Below we give the maximum atomic spin moment and mean nearest-neighbour distance for 15 crystals of two elements, as calculated with PBEsol in VASP 6.6.1. Unlike the other columns, the mean atomic mass is not a calculated result. It follows from the formula alone.

| crystal | structure | max. spin moment of an atom (μB) | mean nearest-neighbour distance (Å) | mean atomic mass (u) |
|---|---|---|---|---|
| Co3Ni | P2/m | 1.647 | 2.4224 | 58.87 |
| MnTe | I-4m2 | 4.005 | 2.6587 | 91.27 |
| Fe3Co5 | Amm2 | 2.469 | 2.4352 | 57.78 |
| NiO | Cmc2_1 | 1.254 | 1.9042 | 37.35 |
| MnPd | C2/m | 3.538 | 2.6476 | 80.68 |
| Co4Rh | Immm | 1.684 | 2.4175 | 67.73 |
| FeNi | C2/m | 2.498 | 2.4247 | 57.27 |
| GdN | zinc blende | 6.792 | 2.2846 | 85.63 |
| Fe6Ru | C2/m | 2.300 | 2.4217 | 62.31 |
| Mn5O8 | C2/m | 3.916 | 1.8862 | 30.98 |
| VAg3 | P4/mmm | 1.553 | 2.7686 | 93.64 |
| TbH2 | fluorite | 5.767 | 2.2431 | 53.65 |
| Fe3Co | Cmmm | 2.405 | 2.4148 | 56.62 |
| CoPd3 | C2/c | 2.054 | 2.6235 | 94.55 |
| Ni2Cu | P-3m1 | 0.647 | 2.4559 | 60.31 |

The mean nearest-neighbour distance and the mean atomic mass follow a common trend: where the mean nearest-neighbour distance is larger, the mean atomic mass is usually higher too. One exception is Fe3Co5: its mean nearest-neighbour distance is larger than that of GdN (2.4352 Å against 2.2846 Å), yet its mean atomic mass is lower (57.78 u against 85.63 u). Another exception involves Co4Rh and FeNi. Here FeNi shows the larger mean nearest-neighbour distance, 2.4247 Å against 2.4175 Å, and nevertheless a lower mean atomic mass, 57.27 u against 67.73 u for Co4Rh. The table spans mean nearest-neighbour distance values between 1.8862 Å, for Mn5O8, and 2.7686 Å, for VAg3.